A look at crystals of space group P-4m2 that contain nitrogen through their density, lattice parameter a and minimum optical phonon frequency

Using MACE 0.3.16 and the MACE-MPA-0 method, we computed the density, lattice parameter a and minimum optical phonon frequency for 7 crystals of space group P-4m2 that contain nitrogen, and the table gathers them in one place. The mean atomic mass was not computed in the calculations but derived from the formula.

| crystal | mean atomic mass (u) | density (g/cm³) | a (Å) | min. optical phonon at Γ (cm⁻¹) |
|---|---|---|---|---|
| In3AgSe2N2 | 79.79 | 6.13 | 3.822 | 25.6 |
| VFeN2 | 33.70 | 5.69 | 3.079 | -44.8 |
| In2PN | 68.66 | 5.57 | 3.874 | 77.8 |
| AlInSbN | 69.39 | 5.57 | 3.558 | 32.8 |
| CsTiCuN2 | 54.47 | 4.92 | 3.670 | 57.2 |
| Ga2PN | 46.11 | 4.76 | 3.515 | 108.4 |
| Al2PN | 24.74 | 2.78 | 3.405 | 204.1 |

Crystals with a higher minimum optical phonon frequency tend to have a lower density. One exception is In3AgSe2N2. Its minimum optical phonon frequency of 25.6 cm⁻¹ is higher than the -44.8 cm⁻¹ of VFeN2, but its density, at 6.13 g/cm³, is higher than that of VFeN2, at 5.69 g/cm³.

In the table of phonon frequencies, a negative number marks an imaginary frequency. Such a value means that the structure is not stable in the form shown. Calculations of this kind do not show whether all of these crystals can actually be made, and some of them exist only on paper.